**Point defects in crystals that contain lead: maximum gap near the Fermi level and change in volume per atom**

For 15 point defects in crystals that contain lead, the maximum gap near the Fermi level and change in volume per atom were calculated at the PBE level in Quantum ESPRESSO. The results are tabulated below.

```json
[
  {"crystal": "ZrTiPb2O6", "crystal structure": "P4mm", "defect": "16.7% Cl", "max. gap near the Fermi level (eV)": 1.95, "change in volume (%)": 42.04},
  {"crystal": "SnPb3S4", "crystal structure": "P4/mmm", "defect": "25% I", "max. gap near the Fermi level (eV)": 0.41, "change in volume (%)": 12.67},
  {"crystal": "TiSnPb2O6", "crystal structure": "I4mm", "defect": "16.7% F", "max. gap near the Fermi level (eV)": 1.43, "change in volume (%)": 9.30},
  {"crystal": "Ba2PbO4", "crystal structure": "I4/mmm", "defect": "12.5% F", "max. gap near the Fermi level (eV)": 0.60, "change in volume (%)": 3.86},
  {"crystal": "Pb3TeSe2", "crystal structure": "C2/m", "defect": "I-doped, cell of 30 atoms", "max. gap near the Fermi level (eV)": 0.51, "change in volume (%)": 1.94},
  {"crystal": "SiPbC2", "crystal structure": "R3m", "defect": "14.3% Bi, −1% biaxial strain in the (0001) plane", "max. gap near the Fermi level (eV)": 0.24, "change in volume (%)": 1.13},
  {"crystal": "SrTi2PbO6", "crystal structure": "Pmm2", "defect": "8.33% N", "max. gap near the Fermi level (eV)": 1.12, "change in volume (%)": 1.11},
  {"crystal": "HfTiPb2O6", "crystal structure": "Pmm2", "defect": "16.7% F", "max. gap near the Fermi level (eV)": 2.42, "change in volume (%)": 0.73},
  {"crystal": "CaTi2PbO6", "crystal structure": "P4mm", "defect": "Ba-doped, cell of 40 atoms", "max. gap near the Fermi level (eV)": 2.16, "change in volume (%)": 0.27},
  {"crystal": "PbSe", "crystal structure": "rock salt", "defect": "6.25% Bi", "max. gap near the Fermi level (eV)": 0.30, "change in volume (%)": -0.24},
  {"crystal": "PbTiO3", "crystal structure": "P4mm", "defect": "25% In", "max. gap near the Fermi level (eV)": 0.78, "change in volume (%)": -0.43},
  {"crystal": "PbS", "crystal structure": "rock salt", "defect": "Sn-doped, cell of 32 atoms", "max. gap near the Fermi level (eV)": 0.27, "change in volume (%)": -0.44},
  {"crystal": "PbClF", "crystal structure": "P4/nmm", "defect": "25% In, −1.5% biaxial strain in the (001) plane", "max. gap near the Fermi level (eV)": 1.21, "change in volume (%)": -0.52},
  {"crystal": "ZrTi2Pb3O9", "crystal structure": "P4mm", "defect": "Li-doped, cell of 30 atoms", "max. gap near the Fermi level (eV)": 1.97, "change in volume (%)": -1.09},
  {"crystal": "RbPb2PBr2", "crystal structure": "P-6m2", "defect": "25% Se", "max. gap near the Fermi level (eV)": 0.31, "change in volume (%)": -1.30}
]
```

The data showed no consistent trend between the maximum gap near the Fermi level and the change in volume per atom. ZrTiPb2O6 with 16.7% Cl (1.95 eV) and Li-doped ZrTi2Pb3O9 (1.97 eV) were nearly equal in maximum gap near the Fermi level. The change in volume per atom, however, was 42.04 % for ZrTiPb2O6 with 16.7% Cl and -1.09 % for Li-doped ZrTi2Pb3O9. The mean maximum gap near the Fermi level was 1.69 eV among the 7 crystals that contain titanium and 0.48 eV among the rest.